### Computed formation energies of crystals of space group P-3m1

We calculate the formation energies of 9 crystals of space group P-3m1 with AM05, using VASP 6.6.1, and collect the results in the table below. We compute the mean atomic mass from the formula rather than from the simulations.

| crystal | mean atomic mass (u) | formation energy (eV/atom) |
|---|---|---|
| K2TiF6 | 26.7 | -3.1960 |
| HfTi2C3 | 51.7 | -0.8729 |
| Ti2TaC3 | 52.1 | -0.8391 |
| Sc3Ge2Cl | 52.6 | -0.9333 |
| HfNb2N3 | 67.7 | -1.3732 |
| HfMo2C3 | 67.7 | -0.3031 |
| In4NiCu7 | 80.2 | 0.0139 |
| HfTa2C3 | 96.1 | -0.8003 |
| HfW2C3 | 97.0 | -0.2394 |

The formation energy spans from -3.1960 eV/atom for K2TiF6 to 0.0139 eV/atom for In4NiCu7. Sorting by formation energy, we find that the mean atomic mass mostly rises along with it. A case that does not fit is the comparison of Ti2TaC3 (formation energy -0.8391 eV/atom, mean atomic mass 52.1 u) with HfNb2N3 (formation energy -1.3732 eV/atom, mean atomic mass 67.7 u), where the higher formation energy is accompanied by a lower mean atomic mass. The 3 crystals that contain titanium have a mean formation energy of -1.6360 eV/atom, and the others have one of -0.6059 eV/atom.